### Silicon vacancies in crystals that contain germanium: outward shift of the neighbours and maximum shift of a host atom

For 9 silicon vacancies in crystals that contain germanium I have computed the outward shift of the neighbours and maximum shift of a host atom with GFN1-xTB, using tblite 0.8.0. The results are collected in the table below.

```
crystal    crystal structure                                                                             defect  mean outward shift of neighbours (Å)  max. shift of a host atom (Å)
Si2Ge5Sn                P3m1                               Si vacancy (next to 1 Ge and 3 Sn), cell of 31 atoms                                  -0.6                            0.6
Si4Ge5Sn                Imm2                                         Si vacancy (site 1 of 2), cell of 29 atoms                                  -0.6                            2.1
Si5Ge4Sn3               P3m1                                         Si vacancy (site 2 of 5), cell of 35 atoms                                  -0.5                            2.0
Si4GeSn                 Imm2                               Si vacancy (next to 2 Si and 2 Sn), cell of 29 atoms                                  -0.5                            1.8
Si7GeSn2                Imm2                                         Si vacancy (site 3 of 7), cell of 29 atoms                                  -0.4                            0.6
Si3Ge5                 P-42m  Si vacancy (site 1 of 2), −1% biaxial strain in the (001) plane, cell of 31 atoms                                  -0.2                            0.2
Si3Ge5Sn2                R3m                                        Si vacancy (next to 4 Ge), cell of 29 atoms                                  -0.1                            0.1
SiGe                      Pm                                         Si vacancy (site 4 of 4), cell of 31 atoms                                  -0.1                            0.2
Si4GeSnC4               P3m1                                         Si vacancy (site 3 of 4), cell of 29 atoms                                   0.4                            0.5
```

Looking down the table, I see that the crystals with a larger maximum shift of a host atom mostly show a smaller outward shift of the neighbours. I note an exception in the Si vacancy in Si5Ge4Sn3 and the Si vacancy in Si2Ge5Sn. Although the Si vacancy in Si5Ge4Sn3 has a larger maximum shift of a host atom (2.0 Å) than the Si vacancy in Si2Ge5Sn (0.6 Å), its outward shift of the neighbours of -0.5 Å is larger than the -0.6 Å found for the Si vacancy in Si2Ge5Sn.